### Crystals that contain sulfur: density and band gap

We calculated the density and band gap of 7 crystals that contain sulfur. The method was revPBE+D3(BJ), and the program was Quantum ESPRESSO 7.5. Measured band gaps are usually larger than those from revPBE+D3(BJ).

```json
[
  {"crystal": "Hg2SeS (P3m1)", "density (g/cm³)": 7.76, "band gap (eV)": 0.00},
  {"crystal": "CdPbSeS (R3m)", "density (g/cm³)": 7.49, "band gap (eV)": 0.65},
  {"crystal": "BeHgS2 (R3m)", "density (g/cm³)": 6.06, "band gap (eV)": 0.87},
  {"crystal": "Cd2SeS (P3m1)", "density (g/cm³)": 5.24, "band gap (eV)": 0.87},
  {"crystal": "Ca2SO (P4/mmm)", "density (g/cm³)": 2.89, "band gap (eV)": 2.32},
  {"crystal": "Mg2SeS (P3m1)", "density (g/cm³)": 2.81, "band gap (eV)": 3.15},
  {"crystal": "Ca4S3O (Pm-3m)", "density (g/cm³)": 2.78, "band gap (eV)": 2.25}
]
```

The band gap is largest for Mg2SeS (3.15 eV) and smallest for Hg2SeS (0.00 eV). The table shows a trend. When the band gap is larger, the density is mostly lower. Among the departures from this tendency is Ca2SO. Its band gap of 2.32 eV exceeds the 2.25 eV of Ca4S3O, whereas its density (2.89 g/cm³) is higher than the 2.78 g/cm³ found for Ca4S3O.